## Crystals that contain sulfur compared by density and volume per atom

Below are the density and volume per atom of 20 crystals that contain sulfur. All values come from PBE calculations run in GPAW 26.7.0.

```
crystal              density (g/cm³)  volume per atom (Å³)
Hf2SN2 (P6_3/mmc)               9.60                 14.42
CuS2 (Pnnm)                     4.20                 16.83
Hf2S3O (P2_1)                   6.78                 19.14
Sc2CS (R3m)                     2.78                 20.00
ZrHfS4 (P4/mmm)                 5.43                 20.29
Zn5HgS6 (P3m1)                  4.70                 21.19
AlGaS3 (Cc)                     2.82                 22.70
Ta2S5 (Pmm2)                    5.41                 22.88
GeSnS2 (R3m)                    4.62                 22.96
Li2GeSe2S (Cc)                  3.32                 23.02
GeSb2S4 (I-4m2)                 4.50                 23.42
In2TeS (P4/mmm)                 6.38                 25.32
Ca3Se2S (P3m1)                  3.35                 25.67
Mg6TeSe2S3 (P3m1)               2.81                 25.98
InAuS2 (P3m1)                   5.87                 26.59
Sr3CaS4 (Pm-3m)                 3.34                 26.82
Al3Ga5Te2Se2S4 (P1)             3.69                 27.28
Pb4Se3S (P4/mmm)                7.80                 29.22
Mg3CdTe3S (Pmm2)                3.96                 31.44
ZnCdHg4Te4S2 (P3m1)             6.72                 32.02
```

The density does not follow the volume per atom in any obvious way here. Density is the mean atomic mass divided by the volume per atom. With mass in u and volume in Å³, multiplying by 1.6605 gives g/cm³.

The volume per atom is largest for ZnCdHg4Te4S2 (32.02 Å³) and smallest for Hf2SN2 (14.42 Å³). The volume per atom barely differs between In2TeS (25.32 Å³) and Ca3Se2S (25.67 Å³), yet the density is 6.38 g/cm³ for the first and 3.35 g/cm³ for the second.